### Crystals of space group Pm: formation energy, mean nearest-neighbour distance and density

Here are 16 crystals of space group Pm with their formation energy, mean nearest-neighbour distance and density. These values come from MACE-MPA-0 calculations run in MACE. The mean atomic mass is listed for reference. It is fixed by the composition, not computed.

```
crystal       formation energy (eV/atom)  mean atomic mass (u)  mean nearest-neighbour distance (Å)  density (g/cm³)
Ni3Pt3Si2Ge                       -0.515                    99                               2.3624             12.2
Ni4Pt4Si5Ge3                      -0.514                    86                               2.3673              9.9
Ga3InSb2P2                        -0.187                    79                               2.5010              4.9
CoNi3Ge4                          -0.295                    66                               2.3516              8.0
TiRuWN3                           -0.517                    62                               2.0437             10.2
ZrTiSiGe                          -0.741                    60                               2.5790              5.9
Al4Te2SeS                         -0.503                    59                               2.4849              3.4
Mg4Te2SeS                         -1.076                    58                               2.6046              3.2
Al4Sb2AsP                         -0.326                    57                               2.4773              3.7
KNaTe2H2                          -0.482                    53                               2.1430              3.1
GeSn2N4                            0.172                    52                               1.9458              5.6
Co2Ni2Si3Ge                       -0.454                    49                               2.2908              6.7
Zn2CdGeO4                         -1.317                    47                               1.9995              5.8
Mg8Cd2TeSeS8                      -1.173                    44                               2.5023              2.9
AlGa3P2N2                         -0.414                    41                               2.0835              4.4
Si5Ge                              0.008                    36                               2.3734              2.8
```

Looking down the columns, crystals with a higher density usually also show a higher mean atomic mass. Compare Co2Ni2Si3Ge with Al4Te2SeS. Although Co2Ni2Si3Ge has the higher density, 6.7 g/cm³ against 3.4 g/cm³, its mean atomic mass of 49 u is lower than that of Al4Te2SeS, 59 u.

Why is Al4Te2SeS less dense than Co2Ni2Si3Ge when its atoms are heavier? Each atom takes up more space, 29.13 Å³ against 12.23 Å³, and that more than makes up for the extra mass. Among the 4 crystals that contain nickel, the mean density is 9.2 g/cm³. The remaining crystals give 4.7 g/cm³.

These numbers do not show which of the crystals can be made. Some of them have so far only been described on paper.